For 11 films with (001) faces, the mean nearest-neighbour distance and work function were calculated with PBEsol using GPAW 26.7.0. The results are given in the table.

```
crystal          crystal structure                     film  mean nearest-neighbour distance (Å)  work function (eV)
CoB(001)                      Pnma                    3.9 Å                                 1.86                5.34
CuP2(001)                   P2_1/c                    6.9 Å                                 2.20                5.27
Ni2Mo(001)                    Immm                    7.6 Å                                 2.50                5.26
PdP2(001)                     C2/c                    9.9 Å                                 2.23                5.07
TaAs2(001)                    C2/m                   13.5 Å                                 2.57                5.02
Al2Ru(001)                    Fddd                    4.4 Å                                 2.55                4.59
Pt4Si2GePb(001)                  –   7 Å, Pb at the surface                                 2.44                4.41
Al2Cu(001)                    Immm                   16.6 Å                                 2.67                4.20
In(001)                        fcc                   11.7 Å                                 3.29                4.07
TiSiGe(001)                   C2/c                    4.3 Å                                 2.50                3.95
MgZnAg(001)                      –  10 Å, Zn at the surface                                 2.71                3.87
```

For most pairs of crystals in the table, the one with the larger work function has the smaller mean nearest-neighbour distance. One deviation concerns TaAs2(001) and TiSiGe(001): with 5.02 eV against 3.95 eV, TaAs2(001) has the larger work function, yet its mean nearest-neighbour distance, 2.57 Å, is larger than the 2.50 Å of TiSiGe(001). With 3.29 Å, the mean nearest-neighbour distance of In(001) is the largest in the set. With 1.86 Å, that of CoB(001) is the smallest.